This table holds calculated bulk modulus, maximum zone-centre phonon frequency without LO shift and Young's modulus for 6 crystals of space group P1. The method was SevenNet-l3i5+D3(BJ), run in SevenNet 0.13.0.

<table>
<tr><th>crystal</th><th>bulk modulus (GPa)</th><th>max. phonon at Γ, no LO shift (cm⁻¹)</th><th>Young's modulus (GPa)</th></tr>
<tr><td>ZrNb2Si3O12</td><td>36.88</td><td>1030</td><td>37.1</td></tr>
<tr><td>ZrHfSi2N4O2</td><td>99.97</td><td>963</td><td>137.6</td></tr>
<tr><td>ZrHf2Si3O12</td><td>38.02</td><td>1052</td><td>38.8</td></tr>
<tr><td>HfSi2PbN4O2</td><td>92.15</td><td>956</td><td>121.2</td></tr>
<tr><td>YTaIBr7</td><td>11.76</td><td>253</td><td>14.1</td></tr>
<tr><td>Si11GeN16</td><td>218.59</td><td>1029</td><td>312.9</td></tr>
</table>

Sort by bulk modulus and you also sort by Young's modulus. Not one crystal is out of place. The highest Young's modulus belongs to Si11GeN16, with 312.9 GPa. The lowest Young's modulus belongs to YTaIBr7, with 14.1 GPa.